### Minimum direct gap, lattice parameter a and density across crystals of space group P2_1 that contain phosphorus

This table brings together 8 crystals of space group P2_1 that contain phosphorus and reports their minimum direct gap, lattice parameter a and density, which we compute with PBE in VASP.

| crystal | minimum direct gap (eV) | a (Å) | density (g/cm³) |
|---|---|---|---|
| CsBiP2Se6 | 1.98 | 7.234 | 4.5 |
| RbBiP2Se6 | 1.95 | 7.138 | 4.5 |
| KBiP2Se6 | 1.90 | 7.074 | 4.4 |
| NaBiP2Se6 | 1.83 | 7.048 | 4.7 |
| Al2GaPN2 | 2.58 | 5.856 | 3.7 |
| AlPO4 | 5.50 | 5.101 | 2.1 |
| CsPH2O4 | 5.19 | 4.953 | 3.1 |
| GaOs2P | 0.29 | 4.850 | 13.8 |

CsBiP2Se6 has the largest lattice parameter a in the table, 7.234 Å, and GaOs2P the smallest, 4.850 Å. Knowing the lattice parameter a of a crystal here tells little about its density.

The lattice parameter a climbs step by step as one element descends its group: NaBiP2Se6 7.048 Å, KBiP2Se6 7.074 Å, RbBiP2Se6 7.138 Å, CsBiP2Se6 7.234 Å. Averaged over the 4 crystals that contain selenium, the lattice parameter a comes to 7.123 Å, compared with 5.190 Å for the rest. Calculations like these do not establish that every crystal here can be made. Several exist only on paper.